Listed below are 6 crystals that contain silver together with their band gap and volume per atom, as calculated in VASP 6.6.1 at the ωB97X level. The mean atomic mass in the table is not a calculated result. It follows directly from the chemical formula.

```
crystal     structure  band gap (eV)  volume per atom (Å³)  mean atomic mass (u)
AlAgS2          P-4m2          7.562                 21.59                 49.74
ZnCuAgSnS4        I-4          5.871                 21.94                 60.47
InAgO2           R-3m          6.489                 15.00                 63.67
ZnAg2SnS4       I-42m          6.023                 23.49                 66.01
AlAgSe2         P-4m2          6.290                 25.11                 73.20
AlAgTe2         P-4m2          5.638                 31.23                 97.51
```

As a general trend, a crystal with a larger volume per atom tends to have a smaller band gap. One case running against this is AlAgSe2, whose volume per atom (25.11 Å³) exceeds that of ZnCuAgSnS4 (21.94 Å³) while its band gap (6.290 eV) is larger than that of ZnCuAgSnS4 (5.871 eV). The series AlAgS2 7.562 eV, AlAgSe2 6.290 eV, AlAgTe2 5.638 eV replaces one element by the next one down its group, and the band gap drops each time.